The table lists the outward shift of the neighbours and maximum shift of a host atom of 15 germanium vacancies, calculated with PET-OMAD-S in UPET 0.3.1.

| crystal | crystal structure | defect | mean outward shift of neighbours (Å) | max. shift of a host atom (Å) |
|---|---|---|---|---|
| Ge6TeSe5 | Cm | Ge vacancy (site 3 of 4), cell of 35 atoms | 0.07 | 0.280 |
| Pt2SiGe | Pmma | Ge vacancy, cell of 31 atoms | 0.01 | 0.150 |
| Nb3Ge | Pm-3n | Ge vacancy, cell of 31 atoms | 0.00 | 0.018 |
| TiSiGe | Fdd2 | Ge vacancy, cell of 35 atoms | -0.03 | 0.123 |
| ScAuGe | P6_3mc | Ge vacancy, cell of 35 atoms | -0.07 | 0.198 |
| Pd4SiGe | P-6 | Ge vacancy (9-fold site), cell of 35 atoms | -0.09 | 0.151 |
| Si4Ge3Sn | P3m1 | Ge vacancy (next to 4 Si), cell of 31 atoms | -0.19 | 0.320 |
| Si7Ge | I-42m | Ge vacancy, cell of 31 atoms | -0.24 | 0.255 |
| SiGe2Pb | Cm | Ge vacancy (site 3 of 4), cell of 31 atoms | -0.38 | 0.612 |
| SrGe2 | CdI2 type | Ge vacancy, cell of 26 atoms | -0.40 | 0.445 |
| Ge3C | P3m1 | Ge vacancy (site 2 of 6), cell of 31 atoms | -0.42 | 0.521 |
| Ge | diamond | Ge vacancy, cell of 53 atoms | -0.44 | 0.441 |
| Ge7Pb | P3m1 | Ge vacancy (site 3 of 7), cell of 31 atoms | -0.44 | 0.465 |
| Si9Ge | I-4 | Ge vacancy, cell of 39 atoms | -0.47 | 0.499 |
| Ge3Sn | P6_3mc | Ge vacancy (next to 3 Ge and 1 Sn), cell of 31 atoms | -0.52 | 2.047 |

A larger maximum shift of a host atom generally goes with a smaller outward shift of the neighbours. An exception: the Ge vacancy in SiGe2Pb, with a larger maximum shift of a host atom than the Ge vacancy in Ge (0.612 Å against 0.441 Å), has an outward shift of the neighbours of -0.38 Å, which is larger than the -0.44 Å of the Ge vacancy in Ge. Highest value of outward shift of the neighbours: the Ge vacancy in Ge6TeSe5, 0.07 Å. Lowest value: the Ge vacancy in Ge3Sn, -0.52 Å.